A table of crystals of space group R3m and their effective electron mass, effective hole mass and minimum direct gap

Below are calculated effective electron mass, effective hole mass and minimum direct gap for 12 crystals of space group R3m. The calculations used mBJ and ran in VASP 6.6.1. These calculations start from structures that were already relaxed with r2SCAN.

| crystal | electron mass (mₑ) | hole mass (mₑ) | minimum direct gap (eV) |
|---|---|---|---|
| InCdSbS | 0.13 | 0.18 | 0.611 |
| Al2Ga2Sb3As | 0.17 | 0.17 | 0.963 |
| InAlSb2 | 0.08 | 0.15 | 0.998 |
| RbGeI3 | 0.28 | 0.16 | 1.143 |
| ZrSiC2 | 0.55 | 0.78 | 1.558 |
| MgZn2CdO4 | 0.41 | 1.22 | 1.950 |
| Mg2ZnCd2Te5 | 0.18 | 0.42 | 2.091 |
| Zn5Se2S3 | 0.24 | 0.56 | 2.962 |
| Zn4CdS5 | 0.29 | 0.81 | 3.094 |
| ZrTiPb2O6 | 1.84 | 0.75 | 3.351 |
| CsIO3 | 0.65 | 1.20 | 3.960 |
| AlBiO3 | 0.36 | 1.53 | 4.017 |

As a rule, the minimum direct gap goes up with the effective hole mass. It is a tendency, not a law. Not every crystal fits. MgZn2CdO4 has a larger effective hole mass than ZrTiPb2O6, 1.22 mₑ against 0.75 mₑ. Yet its minimum direct gap is smaller, 1.950 eV against 3.351 eV. A further case involves InCdSbS and InAlSb2. With an effective hole mass of 0.18 mₑ, InCdSbS is ahead of InAlSb2, which has 0.15 mₑ. But the minimum direct gap of InCdSbS comes to 0.611 eV, and that of InAlSb2 to 0.998 eV. So the minimum direct gap of InCdSbS is smaller. MgZn2CdO4 and CsIO3 nearly match in effective hole mass (1.22 mₑ and 1.20 mₑ). Their minimum direct gap values, 1.950 eV and 3.960 eV, are far apart. On average, the minimum direct gap is 0.857 eV for the 3 crystals that contain antimony, and 2.681 eV for the others. At the top for minimum direct gap stands AlBiO3, with 4.017 eV. At the bottom stands InCdSbS, with 0.611 eV.